**Point defects in crystals that contain cobalt: change in volume per atom and density of states near the Fermi level**

Listed here are 12 point defects in crystals that contain cobalt with their change in volume per atom and density of states near the Fermi level, as calculated with PBE in the unnamed code.

```
crystal,crystal structure,defect,change in volume (%),DOS within 0.4 eV of the Fermi level (states/eV per atom)
TaCo2,P6_3/mmc,"Al-doped, cell of 36 atoms",0.6,1.40
FeCo,C2/m,12.5% Ni,0.2,0.85
ZrCo6Ge6,P6/mmm,"Si-doped, cell of 39 atoms",-0.5,0.74
InCoCuSb,Pmn2_1,12.5% As,-1.2,0.62
LiCo2O4,P2/m,12.5% Fe,0.3,0.54
AlCo,CsCl type,25% Zn,0.5,0.48
Co3PtSi3Ge,R3,8.33% Ga,2.6,0.46
Lu2Ga8Co,P4/mmm,12.5% Al,-0.5,0.35
CoNiPt2Si4,Pm,"Au-doped, cell of 32 atoms",2.1,0.31
CoPtSi2,Pmc2_1,6.25% In,2.1,0.30
CoNi4Si10,Immm,12.5% Cu,1.3,0.26
CoNi3Si8,Cmmm,"Fe-doped, cell of 24 atoms",-0.7,0.22
```

The highest density of states near the Fermi level in the table belongs to Al-doped TaCo2 (1.40 states/eV per atom), the lowest to Fe-doped CoNi3Si8 (0.22 states/eV per atom). Knowing the density of states near the Fermi level of a crystal in this table tells little about its change in volume per atom. Among the crystals that contain silicon, 5 in all, the density of states near the Fermi level averages 0.31 states/eV per atom. The remaining crystals average 0.71 states/eV per atom.